Maximum atomic spin moment, distance to the site's neighbours and change in volume per atom for a set of point defects in crystals that contain iron

Calculations with PBE in VASP give the maximum atomic spin moment, distance to the site's neighbours and change in volume per atom of the 19 point defects in crystals that contain iron listed here.

| crystal | crystal structure | defect | max. spin moment of an atom (μB) | mean distance to neighbours (Å) | change in volume (%) |
|---|---|---|---|---|---|
| YFe3B4O12 | R32 | 4.17% N | 4.058 | 1.45 | -0.4 |
| BiFeO3 | R3c | Co-doped, cell of 30 atoms | 3.696 | 2.06 | -0.7 |
| CdFeO2 | R-3m | 7.14% N | 3.686 | 2.22 | -0.1 |
| Sr2FeRuO6 | Fm-3m | Ga-doped, cell of 40 atoms | 3.549 | 1.99 | 0.5 |
| FePd3 | Cu3Au type | Co-doped, cell of 32 atoms | 3.295 | 2.75 | -0.2 |
| FeNiPt2 | P4/mmm | 12.5% Cu | 3.172 | 2.71 | -0.2 |
| Fe3Ni4Pd4Pt | Pm | 25% Ag | 3.158 | 2.74 | 1.4 |
| FePd | R-3m | Zn-doped, cell of 32 atoms | 2.905 | 2.68 | -0.5 |
| FeCo | CsCl type | 6.25% Ru | 2.794 | 2.51 | 1.1 |
| KFeS2 | C2/c | Se-doped, cell of 32 atoms | 2.773 | 2.35 | 1.0 |
| Fe4Co3Ni | P4/mmm | 16.7% Cu | 2.750 | 2.49 | 0.5 |
| Fe3Ni2 | P4/mmm | 25% Pt | 2.718 | 2.66 | 5.8 |
| FeNi | P4mm | 12.5% Al | 2.660 | 2.54 | 0.7 |
| Fe3CoNi2 | P4/mmm | 16.7% Ru, +1% biaxial strain in the (001) plane | 2.648 | 2.56 | 1.3 |
| FeCo2Ni | P4/mmm | 25% Zn | 2.647 | 2.53 | 1.2 |
| Fe | bcc | 12.5% Li | 2.381 | 2.45 | 0.1 |
| SrFeCO2 | P4/mmm | Cr-doped, cell of 30 atoms | 2.318 | 1.92 | 0.6 |
| Fe3Re | P6_3/mmc | Ti-doped, cell of 24 atoms | 0.338 | 2.56 | 0.5 |
| FeS2 | Pnnm | Br-doped, +2% biaxial strain in the (001) plane, cell of 24 atoms | 0.210 | 2.43 | 1.2 |

The change in volume per atom does not follow the distance to the site's neighbours in any clear way for these crystals. With 2.68 Å and 2.66 Å, Zn-doped FePd and Fe3Ni2 with 25% Pt are nearly matched in distance to the site's neighbours. In change in volume per atom, however, they differ clearly: -0.5 % for Zn-doped FePd and 5.8 % for Fe3Ni2 with 25% Pt.